**Calculated outward shift of the neighbours and defect formation energy for point defects in crystals that contain germanium**

The table below lists the outward shift of the neighbours and defect formation energy of 12 point defects in crystals that contain germanium, calculated with SevenNet-0 in SevenNet.

```
crystal	crystal structure	defect	mean outward shift of neighbours (Å)	defect formation energy (eV)
Zr3GeO8	I-42m	Zr vacancy (8-fold site), cell of 23 atoms	0.16	16.3
Zr2SiGeO8	I-4	Ge-on-Zr antisite (site 2 of 2), cell of 24 atoms	-0.05	7.9
Si3GeO8	Pmmm	O vacancy (site 3 of 4), cell of 35 atoms	-0.17	4.8
Si7Ge3	R3m	Ge vacancy (site 3 of 3), cell of 29 atoms	-0.32	2.4
Ti2Pt2SiGe	P-4m2	Pt-on-Ti antisite (site 1 of 2), cell of 24 atoms	0.03	2.2
Ge3N4	I-43d	N vacancy, cell of 27 atoms	-0.14	1.7
Si4GeSn2C5	Cm	Ge-on-Si antisite (site 1 of 4), cell of 24 atoms	0.06	1.3
Si2GeSn3N8	Pm	N vacancy (site 6 of 8), cell of 27 atoms	0.84	0.5
SiGeSn2	P-4m2	Sn-on-Ge antisite, +0.5% biaxial strain in the (001) plane, cell of 32 atoms	0.13	0.2
SiGe	P-3m1	Ge-on-Si antisite, cell of 36 atoms	0.04	0.0
SiGe3	R-3m	Ge-on-Si antisite, cell of 72 atoms	0.04	0.0
Pt4Si3Ge	Pmc2_1	Si-on-Ge antisite, cell of 32 atoms	-0.06	-0.3
```

Comparing the outward shift of the neighbours with the defect formation energy, there is no clear relation between them for this set of crystals. If you separate the 3 crystals that contain tin from the others, the mean outward shift of the neighbours comes to 0.34 Å for them and -0.05 Å for the rest. These are neutral defects, and the energies count atoms as exchanged with the pure elements.